**Computed density of states near the Fermi level, density and mean nearest-neighbour distance of selected crystals of space group P4/mmm that contain silver**

We report calculated density of states near the Fermi level, density and mean nearest-neighbour distance for 14 crystals of space group P4/mmm that contain silver. Calculations used r2SCAN in VASP. Mean atomic mass is determined by the formula and was not computed.

| crystal | DOS within 0.2 eV of the Fermi level (states/eV per atom) | mean atomic mass (u) | density (g/cm³) | mean nearest-neighbour distance (Å) |
|---|---|---|---|---|
| La2MgCdAg4 | 0.935 | 106 | 7.5 | 3.1162 |
| La2CuAg | 0.889 | 112 | 7.2 | 3.1905 |
| InAgPt6 | 0.864 | 174 | 18.1 | 2.8198 |
| ZnAgRe2 | 0.717 | 136 | 15.1 | 2.6108 |
| CuAgPt2 | 0.692 | 140 | 15.6 | 2.7331 |
| La2TlCdAg4 | 0.653 | 128 | 9.0 | 3.1110 |
| Ta2Al5Ag | 0.535 | 76 | 7.7 | 2.7515 |
| TiAl2Ag | 0.463 | 52 | 5.5 | 2.7966 |
| AgAu2Sn | 0.269 | 155 | 13.3 | 2.8494 |
| AgSbSe2 | 0.269 | 97 | 6.8 | 2.8197 |
| Ag6AuPd | 0.220 | 119 | 11.6 | 2.8683 |
| InAgO | 0.150 | 80 | 7.6 | 2.2801 |
| Cs2AgBiI6 | 0.144 | 134 | 4.9 | 3.2347 |
| Al5AgWMo | 0.131 | 65 | 7.1 | 2.7223 |

The highest density is found for InAgPt6, the lowest density for Cs2AgBiI6. Crystals with a higher mean atomic mass tend to have a higher density.

For Cs2AgBiI6 and Ta2Al5Ag the trend does not hold: Cs2AgBiI6 has the higher mean atomic mass (134 u, 76 u for Ta2Al5Ag), and its density of 4.9 g/cm³ is lower than the 7.7 g/cm³ of Ta2Al5Ag. The volume per atom of Cs2AgBiI6 (45.780 Å³) exceeds that of Ta2Al5Ag (16.238 Å³). Because density is mean atomic mass over volume per atom, this is why Cs2AgBiI6 is less dense although its atoms are heavier.